For 13 crystals of four elements, the densities of states near the Fermi level were calculated with LDA using CP2K and are given below. Structural relaxation was done separately, with rev-vdW-DF2, before these calculations. Mean atomic masses are obtained from the chemical formula, not from the calculations.

```
crystal     structure  DOS within 0.2 eV of the Fermi level (states/eV per atom)  mean atomic mass (u)
Mo2GeSnTe6         R3                                                       1.30                   115
CoNiBi2O6        P4mm                                                       0.72                    63
FeCoTeSe         Pmm2                                                       0.57                    80
Ti2TeSe2S        P3m1                                                       0.55                    69
GaInGe2Te5       P3m1                                                       0.35                   108
ZnCuSn2O4        P4mm                                                       0.27                    54
YAlB2N4         P-6m2                                                       0.24                    24
Si4Ge3PbC2        R3m                                                       0.24                    56
CuAgB2C2        P-3m1                                                       0.17                    36
NaAgB2C2        P-3m1                                                       0.14                    29
Al2InBN4         P3m1                                                       0.14                    29
ZnHgSn2O4        P4mm                                                       0.09                    71
AlInB2N4         P3m1                                                       0.06                    27
```

In this set, AlInB2N4 has the lowest density of states near the Fermi level, 0.06 states/eV per atom, and Mo2GeSnTe6 the highest, 1.30 states/eV per atom. In general, the density of states near the Fermi level is higher where the mean atomic mass is higher. ZnHgSn2O4 does not follow this tendency: its mean atomic mass is higher than that of YAlB2N4 (71 u compared with 24 u), yet its density of states near the Fermi level is lower (0.09 states/eV per atom compared with 0.24 states/eV per atom). The same holds for GaInGe2Te5 relative to CoNiBi2O6: the mean atomic mass is higher for GaInGe2Te5 (108 u vs. 63 u), whereas the density of states near the Fermi level is lower (0.35 states/eV per atom vs. 0.72 states/eV per atom). Crystals that contain tellurium, 4 in this table, reach a mean density of states near the Fermi level of 0.69 states/eV per atom. The remaining crystals have a mean of 0.23 states/eV per atom.